# Minimum direct gap, maximum zone-centre phonon frequency without LO shift, mean nearest-neighbour distance and effective electron mass of crystals that contain oxygen

Below are 13 crystals that contain oxygen with their minimum direct gap, maximum zone-centre phonon frequency without LO shift, mean nearest-neighbour distance and effective electron mass, all computed with PBEsol using VASP.

| crystal | minimum direct gap (eV) | max. phonon at Γ, no LO shift (cm⁻¹) | mean nearest-neighbour distance (Å) | electron mass (mₑ) |
|---|---|---|---|---|
| NaAgH2O2 (Pma2) | 1.4 | 3510.7 | 1.4044 | 0.6 |
| Si3SnO8 (P-4) | 3.9 | 1107.1 | 1.6544 | 0.8 |
| LuMgAlO4 (I4mm) | 1.9 | 913.4 | 1.8554 | 0.3 |
| YAl3O6 (R3) | 5.0 | 743.5 | 1.9062 | 0.4 |
| TaAlO4 (Cmmm) | 1.8 | 840.9 | 1.9421 | 0.8 |
| K2SiO3 (Cmc2_1) | 3.9 | 985.4 | 1.9720 | 0.5 |
| AlBiO3 (R-3c) | 2.7 | 721.8 | 2.0029 | 0.4 |
| SrTiO3 (R3m) | 2.3 | 544.1 | 2.0690 | 0.6 |
| KBa2BrO6 (Fm-3m) | 1.6 | 681.9 | 2.0945 | 0.6 |
| KBaTiNbO6 (F-43m) | 1.6 | 814.4 | 2.1497 | 0.5 |
| Mg2ZrHfO6 (Fm-3m) | 0.8 | 928.6 | 2.1900 | 0.2 |
| LaBi2ClO4 (P4/mmm) | 1.5 | 506.2 | 2.4149 | 0.3 |
| Ba3SeO2 (I4/mmm) | 1.7 | 292.1 | 2.7130 | 0.4 |

A larger mean nearest-neighbour distance generally goes with a lower maximum zone-centre phonon frequency without LO shift here, though not in every case. Not every pair fits. Although the mean nearest-neighbour distance of Mg2ZrHfO6 is larger than that of YAl3O6 (2.1900 Å, 1.9062 Å), its maximum zone-centre phonon frequency without LO shift, 928.6 cm⁻¹, is higher than the 743.5 cm⁻¹ of YAl3O6. The maximum zone-centre phonon frequency without LO shift ranges from 292.1 cm⁻¹ for Ba3SeO2 to 3510.7 cm⁻¹ for NaAgH2O2.